Films with (010) faces that contain phosphorus compared by ionisation energy, band gap and electron affinity

Here we turn to 12 films with (010) faces that contain phosphorus. Their ionisation energy, band gap and electron affinity, as calculated with HSE06@PBE in GPAW, are listed in the table that follows. The geometries entering these calculations come from a prior relaxation with r2SCAN.

| crystal | crystal structure | film | ionisation energy (eV) | band gap (eV) | electron affinity (eV) |
|---|---|---|---|---|---|
| AlGa3P2N2(010) | Cm | 7.0 Å | 6.1 | 2.6 | 3.46 |
| ZnSnAsP(010) | Cc | 12.2 Å | 5.4 | 1.1 | 4.23 |
| ZnSiAsP(010) | Cc | 7.7 Å | 5.7 | 1.4 | 4.31 |
| SrCaZn4P4(010) | C2/m | 4.0 Å | 4.8 | 2.3 | 2.45 |
| In3AsP2(010) | Imm2 | 6.3 Å | 5.4 | 1.0 | 4.35 |
| AlGa3As2P2(010) | Cm | 5.9 Å | 5.7 | 1.0 | 4.69 |
| AlIn2P3(010) | Cc | 7.0 Å | 5.8 | 2.2 | 3.54 |
| CdP2(010) | Pna2_1 | 11.0 Å | 5.2 | 1.5 | 3.68 |
| Ba3P4(010) | Fdd2 | 4.6 Å | 3.1 | 1.6 | 1.48 |
| AlGaAsP(010) | Cm | 11.8 Å | 5.7 | 1.8 | 3.96 |
| Al2In2BP5(010) | Cm | 7.7 Å | 5.9 | 2.0 | 3.90 |
| HgP4(010) | P2_1/c | 10.4 Å | 5.2 | 1.1 | 4.17 |

Of the crystals in the table, AlGa3As2P2(010) has the largest electron affinity, 4.69 eV, and Ba3P4(010) the smallest, 1.48 eV. We can see a general tendency here: where the band gap is larger, the electron affinity is mostly smaller.

AlIn2P3(010) is one case that doesn't fit. Its band gap of 2.2 eV is larger than the 1.6 eV of Ba3P4(010). Its electron affinity of 3.54 eV is larger than the 1.48 eV of Ba3P4(010). If we separate out the 5 crystals that contain arsenic, their mean electron affinity comes to 4.31 eV, compared with 3.24 eV for the others.